Below are the surface energy and mean nearest-neighbour distance of 7 films with (010) faces. The calculations used PET-MAD-S 1.6 as implemented in UPET 0.3.1.

| crystal | crystal structure | film | surface energy (J/m²) | mean nearest-neighbour distance (Å) |
|---|---|---|---|---|
| TlBiCl4(010) | Cmmm | 15.2 Å | 0.04 | 2.7810 |
| ZrSi(010) | Pnma | 3.8 Å | 1.94 | 2.5557 |
| RuTeSe(010) | Pmn2_1 | 12.3 Å | 0.97 | 2.4908 |
| TiIrSi2(010) | P2_1/m | 8.0 Å | 1.45 | 2.4128 |
| Cu2GeSe3(010) | Cc | 17.9 Å | 0.41 | 2.3746 |
| PtIrSi2(010) | P2_1/m | 7.1 Å | 1.90 | 2.3391 |
| CaZnF4(010) | Cmmm | 10.6 Å | 0.59 | 2.0669 |

The mean nearest-neighbour distance is largest for TlBiCl4(010), at 2.7810 Å, and smallest for CaZnF4(010), at 2.0669 Å. In this table the surface energy and the mean nearest-neighbour distance show no clear relation.